## A table of volume per atom, density, effective electron mass and band gap for crystals of space group R-3m

This table brings together 10 crystals of space group R-3m and their volume per atom, density, effective electron mass and band gap. The numbers come from r2SCAN+D3(BJ)-ATM calculations run in the unnamed plane-wave code.

```
crystal     volume per atom (Å³)  density (g/cm³)  electron mass (mₑ)  band gap (eV)
MgCl2                      22.27            2.366                0.38          6.452
K5CuSb2                    34.83            2.995                0.22          1.382
AlGaCu2O4                  10.32            5.790                0.57          1.728
CaCl2                      27.48            2.236                0.91          5.779
Mg3ZnSn2O8                 11.24            5.315                0.28          1.941
CdCl2                      25.03            4.054                0.39          4.172
ZrSn3S8                    23.37            4.168                0.44          0.974
Na3AuI4                    31.36            5.121                0.65          1.856
Ba3Ta2O8                   17.31            6.654                0.44          5.255
ScBN2                       8.30            4.191                0.43          0.518
```

Sorting by density leaves the effective electron mass scattered without a clear pattern. The effective electron mass ranges from 0.22 mₑ for K5CuSb2 up to 0.91 mₑ for CaCl2.